For 7 crystals with the half-Heusler structure, the minimum optical phonon frequency and Grüneisen parameter were calculated with LDA. The calculations were run in VASP, and the results are collected in the table. The mean atomic mass is not a calculated result but follows from the formula.

| crystal | mean atomic mass (u) | min. optical phonon at Γ (cm⁻¹) | Grüneisen parameter at 300 K |
|---|---|---|---|
| HfPtSi | 134 | 188.1 | 1.6 |
| MgPtSb | 114 | 141.0 | 1.8 |
| ZrPtSi | 105 | 217.7 | 1.6 |
| MgAgSb | 85 | 143.2 | 1.8 |
| MgNiSb | 68 | 184.2 | 1.7 |
| LiZnN | 29 | 356.8 | 1.5 |
| LiMgN | 15 | 466.4 | 1.4 |

Among the listed crystals, 3 contain antimony. Their mean Grüneisen parameter is 1.8, against 1.5 for the others. When the crystals are compared by minimum optical phonon frequency, those with the higher values are mostly found to have a smaller Grüneisen parameter.